### Crystals that contain indium: formation energy and density

The table lists formation energy and density for 16 crystals that contain indium, calculated with PET-OMat-S in UPET. Mean atomic masses come from the chemical formulas, not from the calculations.

<table>
<tr><th>crystal</th><th>structure</th><th>formation energy (eV/atom)</th><th>mean atomic mass (u)</th><th>density (g/cm³)</th></tr>
<tr><td>Y2InN3</td><td>C2/c</td><td>-1.100</td><td>56</td><td>6.503</td></tr>
<tr><td>AlInB2N4</td><td>Pm</td><td>-0.614</td><td>27</td><td>4.350</td></tr>
<tr><td>Al3In5N8</td><td>P1</td><td>-0.483</td><td>48</td><td>5.775</td></tr>
<tr><td>Al3InNi4</td><td>Im-3m</td><td>-0.447</td><td>54</td><td>6.885</td></tr>
<tr><td>Ca2In</td><td>Pnma</td><td>-0.373</td><td>65</td><td>3.319</td></tr>
<tr><td>AlIn3P4</td><td>Cm</td><td>-0.315</td><td>62</td><td>4.130</td></tr>
<tr><td>Al2In4P3N3</td><td>Cm</td><td>-0.213</td><td>54</td><td>4.811</td></tr>
<tr><td>Al6InSb7</td><td>R3m</td><td>-0.133</td><td>81</td><td>4.311</td></tr>
<tr><td>Al3GaIn2Sb6</td><td>Cm</td><td>-0.121</td><td>93</td><td>4.778</td></tr>
<tr><td>Ga3InAsN3</td><td>P3m1</td><td>-0.113</td><td>55</td><td>5.931</td></tr>
<tr><td>In2NiAg</td><td>C2/m</td><td>-0.054</td><td>99</td><td>8.055</td></tr>
<tr><td>In4PN3</td><td>Pm</td><td>0.073</td><td>67</td><td>6.012</td></tr>
<tr><td>InNi4Sn2Sb</td><td>I4/mmm</td><td>0.092</td><td>89</td><td>8.086</td></tr>
<tr><td>AlIn3</td><td>P-6m2</td><td>0.122</td><td>93</td><td>5.990</td></tr>
<tr><td>In2Bi</td><td>cubic Laves</td><td>0.138</td><td>146</td><td>8.208</td></tr>
<tr><td>TiIn6W</td><td>C2/m</td><td>0.257</td><td>115</td><td>9.054</td></tr>
</table>

Of all entries, TiIn6W reaches the highest formation energy, 0.257 eV/atom, while Y2InN3 has the lowest formation energy, -1.100 eV/atom. In this table, a higher mean atomic mass usually comes with a higher formation energy. The tendency fails for Ca2In compared with Ga3InAsN3. Its mean atomic mass is higher (65 u against 55 u), but its formation energy is lower (-0.373 eV/atom against -0.113 eV/atom). Close in mean atomic mass (56 u, 55 u), Y2InN3 and Ga3InAsN3 are clearly apart in formation energy (-1.100 eV/atom, -0.113 eV/atom). The 6 crystals that contain nitrogen have a mean formation energy of -0.408 eV/atom, the others one of -0.083 eV/atom.